## Survey of minimum direct gap and elastic constant C11 in crystals of space group I-4 that contain sulfur

For this screening we calculated the minimum direct gap and elastic constant C11 of 9 crystals of space group I-4 that contain sulfur using PBEsol as implemented in VASP 6.6.1, and the results are collected in the table.

```
crystal   minimum direct gap (eV)  C11 (GPa)
MgZn4S5                       2.3      106.6
CuAg2PS4                      1.2       97.2
SiGeS4                        2.6       47.6
In2HgS4                       1.1       40.4
MgSO4                         5.7       28.1
TiSnS4                        1.2       22.9
HfTiS4                        2.0       20.1
HfSnS4                        1.6       17.3
ZrSnS4                        1.5       15.5
```

We see no clear connection between the minimum direct gap and the elastic constant C11 across these crystals. The highest elastic constant C11 belongs to MgZn4S5 and the lowest elastic constant C11 to ZrSnS4, with 106.6 GPa and 15.5 GPa respectively.